Below you will find 8 crystals of space group Pmm2, together with their density and mean nearest-neighbour distance. These numbers were calculated using CP2K and revPBE+D3(BJ). The mean atomic mass is fixed by the formula alone, so it does not depend on the calculations.

```
crystal       density (g/cm³)  mean atomic mass (u)  mean nearest-neighbour distance (Å)
GaB3PN3                  3.24                 21.89                                1.553
AlAgSeO                  4.10                 57.46                                2.164
GaB3SbN3                 4.45                 33.24                                1.594
AlGaAsN                  4.85                 46.41                                2.089
Ga2In2SbAs2P             5.35                 83.96                                2.501
GaInSbAs                 5.57                 95.31                                2.582
SrHgPBr                  5.82                 99.77                                2.770
CdHgTeSe                 6.81                129.89                                2.704
```

The mean atomic mass and the mean nearest-neighbour distance tend to rise together in this table, although not without exception. Not every pair follows this. The mean nearest-neighbour distance of CdHgTeSe (2.704 Å) is smaller than that of SrHgPBr (2.770 Å), even though CdHgTeSe has a higher mean atomic mass, 129.89 u against 99.77 u. Of the crystals in the table, SrHgPBr has the largest mean nearest-neighbour distance, at 2.770 Å, and GaB3PN3 has the smallest, at 1.553 Å.